## Computed elastic constant C44, elastic constant C11, elastic constant C12 and elastic constant C33 for crystals of space group P3m1

Table 1 lists the elastic constant C44, elastic constant C11, elastic constant C12 and elastic constant C33 of 12 crystals of space group P3m1, calculated at the PET-OMat-S level with UPET.

| crystal | C44 (GPa) | C11 (GPa) | C12 (GPa) | C33 (GPa) |
|---|---|---|---|---|
| In7Ni4Cu3 | 7.63 | 40 | 50 | 83 |
| KNaNbSe2 | 2.89 | 47 | 18 | 40 |
| Sn2PbTe2Se | 17.30 | 58 | 19 | 30 |
| Cd4Se3S | 13.88 | 68 | 39 | 77 |
| Be3Cd3TeS5 | 14.66 | 71 | 41 | 141 |
| Cu8Se3S5 | 11.81 | 92 | 73 | 111 |
| ScInPN | 22.69 | 139 | 72 | 130 |
| Al6Ni2CuPt | 72.60 | 219 | 85 | 274 |
| Zr3HfAl2C2 | 83.61 | 243 | 69 | 237 |
| NbAl2Co8W | 35.05 | 329 | 154 | 332 |
| HfTaNb4N6 | 163.60 | 370 | 193 | 350 |
| ZrTaNbN3 | 160.24 | 396 | 205 | 334 |

The elastic constant C11 ranges from 40 GPa for In7Ni4Cu3 to 396 GPa for ZrTaNbN3. With few exceptions, the elastic constant C11 is higher where the elastic constant C33 is higher. For In7Ni4Cu3 and Sn2PbTe2Se, the trend does not hold: the elastic constant C33 is 83 GPa for In7Ni4Cu3 and 30 GPa for Sn2PbTe2Se, whereas the elastic constant C11 is 40 GPa and 58 GPa, respectively, so the elastic constant C11 of In7Ni4Cu3 is lower.